Calculated density, band gap and volume per atom of crystals of space group Pnma

Listed: density, band gap and volume per atom of 9 crystals of space group Pnma, computed with PBE in VASP 6.6.1. Mean atomic masses are taken from the formulas, not from the calculations.

```
crystal,density (g/cm³),mean atomic mass (u),band gap (eV),volume per atom (Å³)
PtGe,13.17,133.9,0.0,16.88
PbF2,8.04,81.7,4.4,16.87
Sb2S3,4.30,67.9,1.3,26.26
NaRh,5.28,62.9,0.0,19.80
Cs2ZnH4,3.60,47.9,3.9,22.06
NiSi,5.89,43.4,0.0,12.24
Na,0.99,23.0,0.0,38.41
BeS,2.11,20.5,4.1,16.13
AlO2,3.49,19.7,0.2,9.35
```

The volume per atom and the band gap appear unrelated here. For PtGe and PbF2, the volume per atom is nearly identical (16.88 Å³, 16.87 Å³), while the band gap is clearly different (0.0 eV, 4.4 eV).